# Computed elastic constant C44, Young's modulus, elastic constant C13 and Debye temperature of crystals of four elements

For 16 crystals of four elements I computed elastic constant C44, Young's modulus, elastic constant C13 and Debye temperature at the MACE-MPA-0 level in MACE. The table gives the values.

| crystal | C44 (GPa) | Young's modulus (GPa) | C13 (GPa) | elastic Debye temperature (K) |
|---|---|---|---|---|
| Sc3AlGaN5 (R3m) | 109.9 | 309 | 89 | 766.8 |
| TiVCrN3 (P3m1) | 141.7 | 283 | 188 | 682.2 |
| WMoTe2O12 (P4/mmm) | 66.2 | 274 | 17 | 621.1 |
| HfAl2GeO6 (P4/mmm) | 99.3 | 268 | 132 | 609.3 |
| Na2NbSbO6 (P4/mmm) | 78.3 | 252 | 66 | 658.9 |
| Nb3Co3Si2Ge (P-6) | 151.2 | 245 | 176 | 480.6 |
| KYSn2O6 (P4/mmm) | 78.5 | 221 | 91 | 546.0 |
| SrSbNO2 (I4/mcm) | 92.1 | 210 | 85 | 509.9 |
| Ce2AlRuO6 (P4/mmm) | 46.3 | 177 | 130 | 445.7 |
| Mg4SiGeO8 (P3m1) | 65.2 | 146 | 58 | 602.4 |
| BaCaHf2O6 (P4mm) | 25.7 | 145 | 83 | 376.5 |
| Sc2Al4FeGe2 (I4/mmm) | 44.7 | 141 | 54 | 463.3 |
| CoNi3SiGe (P3m1) | 46.8 | 125 | 102 | 350.1 |
| CoNiRuSi6 (P3m1) | 41.9 | 95 | 142 | 358.5 |
| MgCdSi2P4 (I-4) | 41.6 | 82 | 67 | 381.4 |
| Tl2CuAgS4 (I-4) | 20.6 | 39 | 42 | 177.6 |

Crystals with a higher Young's modulus mostly have a higher elastic constant C44 as well. This does not hold for WMoTe2O12 and Nb3Co3Si2Ge. Although WMoTe2O12 has the higher Young's modulus (274 GPa against 245 GPa), its elastic constant C44 of 66.2 GPa is lower than that of Nb3Co3Si2Ge, 151.2 GPa.

I find the highest elastic constant C44 for Nb3Co3Si2Ge (151.2 GPa) and the lowest for Tl2CuAgS4 (20.6 GPa). For the 3 crystals that contain nitrogen, the elastic constant C44 averages 114.6 GPa. For all other crystals in the table it averages 62.0 GPa.